### Ionisation energy, band gap and electron affinity for a set of films that contain oxygen

This table holds 9 films that contain oxygen. For each one it gives the ionisation energy, band gap and electron affinity, as calculated with LDA in CP2K. The structures used here come from an earlier relaxation with PBEsol.

\begin{tabular}{lrrrrr}
\hline
crystal & crystal structure & film & ionisation energy (eV) & band gap (eV) & electron affinity (eV) \\
\hline
MgSiO3(100) & C2/m & 6.2 Å & 8.209 & 4.9 & 3.330 \\
Sc2O3(0001) & P-3m1 & 5.5 Å & 7.525 & 3.9 & 3.630 \\
ZrO2(100) & Pca2\_1 & 10.5 Å & 7.730 & 3.4 & 4.292 \\
ScGaO3(100) & C2/m & 18.8 Å & 6.841 & 3.4 & 3.437 \\
GaHO2(010) & Pnma & 4.5 Å & 8.749 & 2.6 & 6.105 \\
ZrTiPb2O6(010) & Amm2 & 8.0 Å & 5.734 & 2.6 & 3.159 \\
Mg2ZnO3(010) & Immm & 4.2 Å & 5.329 & 2.2 & 3.087 \\
LaSO(110) & Cmce & 5.4 Å & 4.007 & 1.9 & 2.074 \\
SiGeO4(100) & Pmn2\_1 & 8.3 Å & 7.146 & 1.0 & 6.145 \\
\hline
\end{tabular}

In most cases, a crystal with a larger electron affinity also has a higher ionisation energy. This is a tendency, not a law. Among the departures from this tendency is SiGeO4(100). Its electron affinity of 6.145 eV exceeds the 3.330 eV of MgSiO3(100), whereas its ionisation energy (7.146 eV) is lower than the 8.209 eV found for MgSiO3(100).